Summary of surface energy, work function and density of states near the Fermi level in films with (010) faces

Here we give calculated surface energy, work function and density of states near the Fermi level for 7 films with (010) faces. All values come from PBEsol runs in Quantum ESPRESSO.

```
crystal       crystal structure    film  surface energy (J/m²)  work function (eV)  DOS within 0.2 eV of the Fermi level (states/eV per atom)
TiNbO4(010)                Cmmm  13.5 Å                  0.576                4.36                                                        0.6
WP2(010)                 Cmc2_1  22.3 Å                  1.719                4.95                                                        0.3
Pd7Se2(010)              P2_1/c   8.0 Å                  1.239                5.00                                                        0.7
TiGe2(010)                 Fddd  10.7 Å                  1.571                4.63                                                        0.5
PtIrSi2(010)             Pmc2_1   6.0 Å                  2.238                3.87                                                        0.4
TiIrO4(010)              P2_1/c   9.7 Å                  1.491                6.20                                                        0.4
TiSi(010)                  Cmmm   8.3 Å                  1.397                3.64                                                        0.8
```

Crystals with a higher surface energy tend to have a lower density of states near the Fermi level. Compare TiSi(010) and TiNbO4(010): TiSi(010) has the higher surface energy, 1.397 J/m² against 0.576 J/m², yet its density of states near the Fermi level of 0.8 states/eV per atom is higher than the 0.6 states/eV per atom found for TiNbO4(010).